Crystals that contain zinc and their calculated band gap and mean nearest-neighbour distance

Using PBE+D4 in VASP 6.6.1, we obtain the band gap and mean nearest-neighbour distance of 13 crystals that contain zinc. The table below lists the results.

\begin{tabular}{lrrr}
\hline
crystal & structure & band gap (eV) & mean nearest-neighbour distance (Å) \\
\hline
MgZn & WC type & 0.0 & 2.8518 \\
Zn3CdTe4 & P3m1 & 0.9 & 2.6609 \\
ZnO & wurtzite & 0.8 & 1.9872 \\
Zn3Ag & P-6m2 & 0.0 & 2.7012 \\
Mg3ZnO4 & Pm-3m & 2.2 & 2.1209 \\
Zn3SeS2 & C222 & 1.1 & 2.3901 \\
ZnH2O2 & P-3m1 & 2.5 & 1.2056 \\
Zn2TeSe & P-4m2 & 1.0 & 2.5167 \\
Li2ZnAl & F-43m & 0.0 & 2.6594 \\
MgZnH4O4 & C2/m & 3.0 & 1.1989 \\
LiZn & Fd-3m & 0.0 & 2.6388 \\
ZnSe & NiAs type & 0.0 & 2.6584 \\
CdZnS2 & P3m1 & 1.4 & 2.3841 \\
\hline
\end{tabular}

Crystals with a larger mean nearest-neighbour distance tend to have a smaller band gap, though the relation is not strict. Compared with LiZn, Zn3CdTe4 has a larger mean nearest-neighbour distance, 2.6609 Å against 2.6388 Å, but a band gap that is larger, 0.9 eV against 0.0 eV. The 4 crystals that contain oxygen have a mean band gap of 2.1 eV, the others a mean of 0.5 eV.